Crystals that contain manganese compared by mean nearest-neighbour distance, formation energy and density

The table lists the mean nearest-neighbour distance, formation energy and density of 14 crystals that contain manganese, calculated with PET-OMat-S in UPET 0.3.1. The mean atomic mass is not a calculated result. It follows from the chemical formula.

| crystal | structure | mean nearest-neighbour distance (Å) | mean atomic mass (u) | formation energy (eV/atom) | density (g/cm³) |
|---|---|---|---|---|---|
| MnCr2CoB2 | Cm | 2.14 | 40 | -0.36 | 7.356 |
| MnNi5 | Cmmm | 2.49 | 58 | -0.07 | 8.683 |
| MnAl2 | P4/mmm | 2.51 | 36 | -0.22 | 3.766 |
| Mn2Cu2SbAs | P4mm | 2.56 | 72 | -0.04 | 7.997 |
| Ti2MnCo | P4/mmm | 2.56 | 52 | -0.41 | 6.646 |
| Mn3ZnAl5Cu3 | P4mm | 2.59 | 46 | -0.23 | 5.833 |
| Mn2Al4NiAg | Pmmm | 2.59 | 48 | -0.29 | 5.832 |
| Mn2NiPdSb2 | P-62m | 2.63 | 86 | -0.06 | 8.195 |
| ScTaMnCo | P4mm | 2.64 | 85 | -0.23 | 9.505 |
| MnCdSeS | R3m | 2.69 | 70 | -0.45 | 5.615 |
| YMnAl | P4/nmm | 2.69 | 57 | -0.21 | 4.623 |
| MnInPt | P6_3/mmc | 2.73 | 122 | -0.25 | 11.507 |
| Mn3Au2PtSb3 | P3m1 | 2.73 | 124 | -0.12 | 9.511 |
| MnZnSb2 | P4/nmm | 2.77 | 91 | 0.16 | 7.002 |

MnZnSb2 has the largest mean nearest-neighbour distance in the table (2.77 Å), and MnCr2CoB2 has the smallest mean nearest-neighbour distance (2.14 Å). A larger mean nearest-neighbour distance tends to come with a higher mean atomic mass. Mn3ZnAl5Cu3 and MnNi5 go against this. Mn3ZnAl5Cu3 has the larger mean nearest-neighbour distance (2.59 Å against 2.49 Å), yet its mean atomic mass, 46 u, is lower than that of MnNi5, 58 u.